We calculated the maximum gap near the Fermi level and maximum shift of a host atom of 11 point defects in crystals that contain sulfur. The method was r2SCAN. The program was VASP. The results are collected in the table below.

```
crystal	crystal structure	defect	max. gap near the Fermi level (eV)	max. shift of a host atom (Å)
CdS	rock salt	S vacancy, cell of 31 atoms	0.2	0.08
CdZnS2	P3m1	Zn interstitial, cell of 37 atoms	1.0	0.13
Zn2SeS	R3m	Se vacancy, cell of 27 atoms	2.6	0.60
Cd3SeS2	Imm2	Cd vacancy (next to 2 S and 2 Se), cell of 29 atoms	1.3	0.91
Ba2ZrTe2S2	I4/mmm	Te interstitial, cell of 36 atoms	0.4	1.33
MgS	wurtzite	H interstitial, cell of 37 atoms	2.2	0.04
AlPS4	I-4	Al-on-P antisite, cell of 30 atoms	2.4	0.40
CoSbS	P2_13	Sb-on-S antisite, cell of 24 atoms	0.4	0.14
Sn4Se3S5	R3m	S-on-Sn antisite (next to 3 S and 3 Se), cell of 24 atoms	1.0	0.12
Cd4Se3S	P3m1	Cd vacancy (site 3 of 4), cell of 31 atoms	1.2	0.26
Sn4Se5S3	Cm	S-on-Sn antisite (next to 1 S and 5 Se), cell of 24 atoms	0.8	0.16
```

Does the maximum gap near the Fermi level depend on the maximum shift of a host atom here? The table gives no clear sign of it.